# Lattice parameter a, density and minimum direct gap across crystals of space group Cmmm

For 8 crystals of space group Cmmm, the lattice parameter a, density and minimum direct gap were calculated with PBEsol+U using SIESTA, and the results are collected below.

```
crystal	a (Å)	density (g/cm³)	minimum direct gap (eV)
Ba3Ti2SnO9	5.7178	6.4	2.6
GeSnO4	6.4883	6.4	0.3
SiGeO4	6.0805	5.2	2.6
TiGeO4	6.4224	5.0	1.3
HfSiO4	6.3269	7.4	1.7
ZrTi2Pb3O9	5.6715	8.1	2.4
HfTi2Pb3O9	5.6563	8.9	2.4
Ti2SnPb3O9	5.6526	8.5	2.5
```

A higher density tends to come with a smaller lattice parameter a in this table. GeSnO4 does not fit this tendency. Its density is higher than that of SiGeO4 (6.4 g/cm³ against 5.2 g/cm³), yet its lattice parameter a is larger (6.4883 Å against 6.0805 Å). GeSnO4 has the largest lattice parameter a in the table, at 6.4883 Å, and Ti2SnPb3O9 the smallest, at 5.6526 Å.